# Calculated gap between filled and empty levels and maximum atomic spin moment for point defects in crystals that contain fluorine

I ran PW91 calculations in SIESTA 5.4.2 for 7 point defects in crystals that contain fluorine. The table gives their gap between filled and empty levels and maximum atomic spin moment. Before these calculations, the structures were relaxed with PBEsol.

| crystal | crystal structure | defect | gap between filled and empty levels (eV) | max. spin moment of an atom (μB) |
|---|---|---|---|---|
| SrCaF4 | P4/mmm | Ca vacancy, cell of 47 atoms | 0.0 | 0.1 |
| CaF2 | Pnma | F vacancy (3-fold site), cell of 23 atoms | 0.8 | 0.2 |
| Cs2PtF6 | Fm-3m | F vacancy, cell of 35 atoms | 1.1 | 0.6 |
| KSrCO3F | P-6m2 | N-doped, cell of 42 atoms | 1.3 | 0.8 |
| LiF | wurtzite | O-doped, cell of 36 atoms | 1.0 | 0.9 |
| CoF2 | P4_2/mnm | F vacancy, −1.6% biaxial strain in the (001) plane, cell of 23 atoms | 0.1 | 2.7 |
| VF2 | P4_2/mnm | H-doped, +0.5% biaxial strain in the (001) plane, cell of 24 atoms | 0.7 | 2.7 |

For gap between filled and empty levels, N-doped KSrCO3F is at the top with 1.3 eV. The Ca vacancy in SrCaF4 is at the bottom with 0.0 eV. Knowing the gap between filled and empty levels of a crystal here tells you little about its maximum atomic spin moment.